Using GPAW 26.7.0 with PBEsol, I obtained minimum direct gap and electron affinity for 12 films with (110) faces. These are listed in the table. The geometries had been relaxed with r2SCAN before I ran these calculations.

| crystal | crystal structure | film | minimum direct gap (eV) | electron affinity (eV) |
|---|---|---|---|---|
| HfSnO4(110) | I4_1md | 7.2 Å | 2.24 | 5.55 |
| InSb(110) | zinc blende | 7.0 Å | 0.85 | 4.28 |
| GaAs(110) | zinc blende | 10.2 Å | 1.10 | 4.11 |
| Na2Se(110) | antifluorite | 4.8 Å | 2.22 | 2.23 |
| NaI(110) | rock salt | 11.3 Å | 3.09 | 2.53 |
| SnSiO4(110) | C222_1 | 10.2 Å | 2.75 | 5.67 |
| Li3ICl2(110) | I4/mmm | 11.0 Å | 5.07 | 1.34 |
| Rb2SiF6(110) | Fm-3m | 12.2 Å | 6.66 | 1.34 |
| ZnTe(110) | zinc blende | 8.7 Å | 1.86 | 3.36 |
| MgTe(110) | rock salt | 4.2 Å | 1.50 | 3.59 |
| LiCl(110) | rock salt | 8.9 Å | 5.08 | 1.25 |
| LiSi2N3(110) | Cmc2_1 | 13.8 Å | 3.83 | 1.70 |

The largest value of electron affinity in this set, 5.67 eV, is that of SnSiO4(110). The smallest, 1.25 eV, is that of LiCl(110). Crystals with a larger electron affinity mostly have a smaller minimum direct gap. This does not hold for SnSiO4(110) and MgTe(110). Although SnSiO4(110) has the larger electron affinity (5.67 eV against 3.59 eV), its minimum direct gap of 2.75 eV is larger than that of MgTe(110), 1.50 eV. Comparing HfSnO4(110) with GaAs(110) gives another exception. HfSnO4(110) has the larger electron affinity, 5.55 eV compared with 4.11 eV. Its minimum direct gap, however, is larger, with 2.24 eV for HfSnO4(110) and 1.10 eV for GaAs(110). For the 3 crystals that contain lithium, the electron affinity averages 1.43 eV. For all other crystals in the table it averages 3.63 eV.